# Ionisation energy, surface energy and mean nearest-neighbour distance for a set of films with (110) faces

For 11 films with (110) faces, the ionisation energy, surface energy and mean nearest-neighbour distance were computed with PBE, using CP2K. The results are given in the table.

```json
[
  {"crystal": "BP(110)", "crystal structure": "zinc blende", "film": "9.6 Å", "ionisation energy (eV)": 5.7, "surface energy (J/m²)": 1.982, "mean nearest-neighbour distance (Å)": 1.93},
  {"crystal": "SiO2(110)", "crystal structure": "rutile", "film": "9.0 Å", "ionisation energy (eV)": 7.9, "surface energy (J/m²)": 1.256, "mean nearest-neighbour distance (Å)": 1.75},
  {"crystal": "AlAs(110)", "crystal structure": "zinc blende", "film": "6.1 Å", "ionisation energy (eV)": 5.4, "surface energy (J/m²)": 0.770, "mean nearest-neighbour distance (Å)": 2.47},
  {"crystal": "AlSb(110)", "crystal structure": "zinc blende", "film": "13.2 Å", "ionisation energy (eV)": 4.9, "surface energy (J/m²)": 0.553, "mean nearest-neighbour distance (Å)": 2.69},
  {"crystal": "HfSnS4(110)", "crystal structure": "Imma", "film": "7.8 Å", "ionisation energy (eV)": 6.3, "surface energy (J/m²)": 0.372, "mean nearest-neighbour distance (Å)": 2.47},
  {"crystal": "AgCl(110)", "crystal structure": "rock salt", "film": "11.9 Å", "ionisation energy (eV)": 5.8, "surface energy (J/m²)": 0.284, "mean nearest-neighbour distance (Å)": 2.72},
  {"crystal": "PbS(110)", "crystal structure": "rock salt", "film": "8.5 Å", "ionisation energy (eV)": 4.6, "surface energy (J/m²)": 0.280, "mean nearest-neighbour distance (Å)": 2.78},
  {"crystal": "CdSe(110)", "crystal structure": "zinc blende", "film": "11.0 Å", "ionisation energy (eV)": 5.6, "surface energy (J/m²)": 0.273, "mean nearest-neighbour distance (Å)": 2.66},
  {"crystal": "TiSnS4(110)", "crystal structure": "Imma", "film": "10.2 Å", "ionisation energy (eV)": 6.4, "surface energy (J/m²)": 0.229, "mean nearest-neighbour distance (Å)": 2.41},
  {"crystal": "AgInTe2(110)", "crystal structure": "I-42d", "film": "4.5 Å", "ionisation energy (eV)": 5.4, "surface energy (J/m²)": 0.199, "mean nearest-neighbour distance (Å)": 2.76},
  {"crystal": "CsTlBrCl(110)", "crystal structure": "P4mm", "film": "3.4 Å", "ionisation energy (eV)": 5.2, "surface energy (J/m²)": 0.098, "mean nearest-neighbour distance (Å)": 3.15}
]
```

Looking at the mean nearest-neighbour distance column, the largest value is 3.15 Å for CsTlBrCl(110) and the smallest is 1.75 Å for SiO2(110). Crystals with a higher ionisation energy mostly have a smaller mean nearest-neighbour distance, though this is a tendency and not a strict rule. AgCl(110) and AlAs(110) go against this trend. AgCl(110) has the higher ionisation energy of the two (5.8 eV against 5.4 eV), yet its mean nearest-neighbour distance (2.72 Å) is larger than that of AlAs(110) (2.47 Å).